Calculated density, mean nearest-neighbour distance and minimum direct gap of crystals of space group Cm

Listed below are 11 crystals of space group Cm with their density, mean nearest-neighbour distance and minimum direct gap. All values were calculated with r2SCAN+D3(BJ), using VASP.

\begin{tabular}{lrrr}
\hline
crystal & density (g/cm³) & mean nearest-neighbour distance (Å) & minimum direct gap (eV) \\
\hline
Hf4Se3S5 & 6.57 & 2.557 & 1.1 \\
W4Te3Se5 & 9.31 & 2.577 & 1.2 \\
W4Se5O3 & 9.37 & 2.240 & 1.2 \\
BiP5 & 4.67 & 2.289 & 0.6 \\
WMoTe4 & 8.53 & 2.719 & 1.1 \\
Bi3SbTe5S & 7.12 & 2.936 & 0.5 \\
GeSnBi4Te8 & 7.26 & 3.022 & 0.3 \\
WMoSe4 & 8.04 & 2.526 & 1.5 \\
Sc2Te2S & 4.68 & 2.710 & 0.4 \\
NaZr2HO5 & 4.16 & 1.813 & 3.7 \\
In3SbAsP & 5.43 & 2.610 & 0.2 \\
\hline
\end{tabular}

At the top of the range in mean nearest-neighbour distance stands GeSnBi4Te8, with 3.022 Å. At the bottom stands NaZr2HO5, with 1.813 Å. On the whole, the minimum direct gap is smaller where the mean nearest-neighbour distance is larger. One exception: W4Te3Se5 has a larger mean nearest-neighbour distance than BiP5, 2.577 Å against 2.289 Å, but a larger minimum direct gap, 1.2 eV against 0.6 eV.

A calculated crystal is not necessarily one that can be made, and some of those here exist only on paper.